Formation energy, volume per atom and band gap of crystals of space group Pnma

The table below lists the formation energy, volume per atom and band gap of 13 crystals of space group Pnma, all calculated with PBE+D3(BJ) in CP2K.

| crystal | formation energy (eV/atom) | volume per atom (Å³) | band gap (eV) |
|---|---|---|---|
| AlHO2 | -2.3652 | 7.4 | 5.94 |
| Li2HIO | -1.5632 | 18.3 | 4.43 |
| BiSCl | -0.7523 | 25.5 | 1.70 |
| BiSI | -0.6202 | 30.2 | 1.61 |
| K3LiGe4 | -0.2805 | 28.4 | 1.12 |
| Cs3LiGe4 | -0.2745 | 34.9 | 1.04 |
| Sb2Se3 | -0.2383 | 26.8 | 0.70 |
| CdSnO3 | -1.3267 | 12.7 | 0.57 |
| Sb2Te3 | -0.0705 | 32.5 | 0.50 |
| SrInGe | -0.5083 | 26.7 | 0.00 |
| SrInSn | -0.5490 | 30.2 | 0.00 |
| SrGaIn | -0.4866 | 26.3 | 0.00 |
| SrInPb | -0.4356 | 31.8 | 0.00 |

Crystals with a larger volume per atom mostly have a higher formation energy as well. BiSI and SrGaIn go against the tendency. Although the volume per atom of BiSI is larger (30.2 Å³ versus 26.3 Å³), its formation energy is lower than that of SrGaIn (-0.6202 eV/atom versus -0.4866 eV/atom). Averaged over the 3 crystals that contain oxygen, the volume per atom is 12.8 Å³, compared with 29.3 Å³ for the remaining crystals. Measured band gaps are usually larger than those calculated with PBE+D3(BJ).